Table of lattice parameter a, maximum zone-centre phonon frequency without LO shift and minimum optical phonon frequency for crystals of space group P-43m that contain phosphorus

For 6 crystals of space group P-43m that contain phosphorus, lattice parameter a, maximum zone-centre phonon frequency without LO shift and minimum optical phonon frequency were calculated with PET-OMat-S+D3(BJ) in UPET 0.3.1 and are tabulated below.

\begin{tabular}{lrrr}
\hline
crystal & a (Å) & max. phonon at Γ, no LO shift (cm⁻¹) & min. optical phonon at Γ (cm⁻¹) \\
\hline
In4As3P & 6.06 & 293.7 & 48 \\
In4SbP3 & 6.06 & 296.6 & 52 \\
Al4Sb3P & 5.97 & 370.5 & 63 \\
Ga4As3P & 5.62 & 336.4 & 67 \\
Ga3InP4 & 5.56 & 363.5 & 71 \\
Al4As3P & 5.61 & 403.5 & 91 \\
\hline
\end{tabular}

A larger lattice parameter a mostly goes with a lower minimum optical phonon frequency. Compared with Ga3InP4, Al4As3P has a larger lattice parameter a (5.61 Å, 5.56 Å) and still a higher minimum optical phonon frequency (91 cm⁻¹, 71 cm⁻¹). The lattice parameter a of Ga4As3P (5.62 Å) is close to that of Al4As3P (5.61 Å), while the minimum optical phonon frequencies differ clearly (67 cm⁻¹ and 91 cm⁻¹). The lattice parameter a grows steadily down the group (Al4As3P 5.61 Å, Ga4As3P 5.62 Å, In4As3P 6.06 Å).